Calculated refractive index and density of crystals of three elements

For 11 crystals of three elements, we calculated the refractive index and density with r2SCAN+D3(BJ)-ATM as implemented in the unnamed code.

<table>
<tr><th>crystal</th><th>structure</th><th>long-wavelength refractive index</th><th>density (g/cm³)</th></tr>
<tr><td>BaZrO3</td><td>cubic perovskite</td><td>2.12</td><td>6.21</td></tr>
<tr><td>BaTiO3</td><td>R3m</td><td>2.31</td><td>6.00</td></tr>
<tr><td>TiSnO4</td><td>I4_1md</td><td>2.31</td><td>5.69</td></tr>
<tr><td>Zn3BeTe4</td><td>P-43m</td><td>2.75</td><td>5.58</td></tr>
<tr><td>ZnBeTe2</td><td>P-4m2</td><td>2.71</td><td>5.44</td></tr>
<tr><td>AlAgSe2</td><td>P6_3/mmc</td><td>2.66</td><td>5.32</td></tr>
<tr><td>ZnBe3Te4</td><td>P-43m</td><td>2.67</td><td>5.27</td></tr>
<tr><td>SrTiO3</td><td>cubic perovskite</td><td>2.37</td><td>5.14</td></tr>
<tr><td>AlAgS2</td><td>P6_3/mmc</td><td>2.53</td><td>4.26</td></tr>
<tr><td>Rb2PtCl6</td><td>Fm-3m</td><td>1.79</td><td>3.98</td></tr>
<tr><td>Si2SnO6</td><td>C2</td><td>1.64</td><td>3.64</td></tr>
</table>

The refractive index does not follow the density in any clear way here. Of all crystals listed, Zn3BeTe4 has the highest refractive index (2.75), while Si2SnO6 has the lowest refractive index (1.64). The 3 crystals that contain tellurium have a mean refractive index of 2.71, compared with 2.22 for the others.